## Densities of states near the Fermi level of crystals that contain palladium

This table covers 6 crystals that contain palladium. Its columns give the densities of states near the Fermi level. The numbers come from LDA calculations run in SIESTA. Keep in mind how the structures were prepared. They were relaxed earlier with PBEsol. The column with the mean atomic mass needs no calculation. You can get it from the formula alone.

```
crystal     structure  DOS within 0.2 eV of the Fermi level (states/eV per atom)  mean atomic mass (u)
NiPdSi          P-62m                                                       0.24                  64.4
CoPd5Si2Ge       Amm2                                                       0.44                  80.0
Pd4BC            I422                                                       0.41                  74.8
NiPdSi2        Pmn2_1                                                       0.29                  55.3
AuPdSn8          C222                                                       0.38                 125.3
PdPtTe4          C2/m                                                       0.45                 135.3
```

- Let us start with the density of states near the Fermi level. PdPtTe4 has the highest density of states near the Fermi level in the table, at 0.45 states/eV per atom. NiPdSi has the lowest, at 0.24 states/eV per atom.
- Now compare the density of states near the Fermi level with the mean atomic mass. Crystals with a higher density of states near the Fermi level mostly have a higher mean atomic mass as well. This is a tendency, not a strict rule.
- Here is one exception. The density of states near the Fermi level of CoPd5Si2Ge is 0.44 states/eV per atom, and that of AuPdSn8 is 0.38 states/eV per atom. So CoPd5Si2Ge has the higher density of states near the Fermi level. But the mean atomic mass of CoPd5Si2Ge is lower: 80.0 u, compared with 125.3 u for AuPdSn8.
- Take the 3 crystals that contain silicon. Their density of states near the Fermi level averages 0.32 states/eV per atom. The other crystals average 0.41 states/eV per atom.